Calculated change in volume per atom and distance to the site's neighbours for point defects in crystals that contain calcium

Calculated values of change in volume per atom and distance to the site's neighbours are given for 10 point defects in crystals that contain calcium. The calculations used SevenNet-l3i5 in SevenNet.

```
crystal      crystal structure                                                              defect  change in volume (%)  mean distance to neighbours (Å)
Ca3LiMgB3N6               R-3m                                           O-doped, cell of 28 atoms                 0.712                           1.3127
CaCu2O3                   Pmmn                                          Al-doped, cell of 24 atoms                 2.091                           1.8182
Ca2AuN                    Cmcm                                                            6.25% Ti                -2.438                           1.8882
CaSiSnO5                  C2/c                                          Fe-doped, cell of 32 atoms                -1.719                           2.0280
SrCaCu2O4               I4/mmm                                                              25% Au                 4.181                           2.0681
Ca4P2O                    Fmmm  F-doped, +1.5% biaxial strain in the (110) plane, cell of 35 atoms                -0.183                           2.3028
Ca2NCl                   P-3m1                                           S-doped, cell of 36 atoms                 2.630                           2.7022
NaCa2TlI6                 Amm2                                          Se-doped, cell of 30 atoms                -0.008                           2.9150
CaSe                 rock salt                                          Bi-doped, cell of 32 atoms                 0.137                           2.9986
Ca2Sn                     Pnma                                           Y-doped, cell of 24 atoms                -0.859                           3.1448
```

In this table the distance to the site's neighbours and the change in volume per atom show no clear relation. Of all the entries, SrCaCu2O4 with 25% Au has the largest change in volume per atom, at 4.181 %. The smallest change in volume per atom, -2.438 %, is found for Ca2AuN with 6.25% Ti.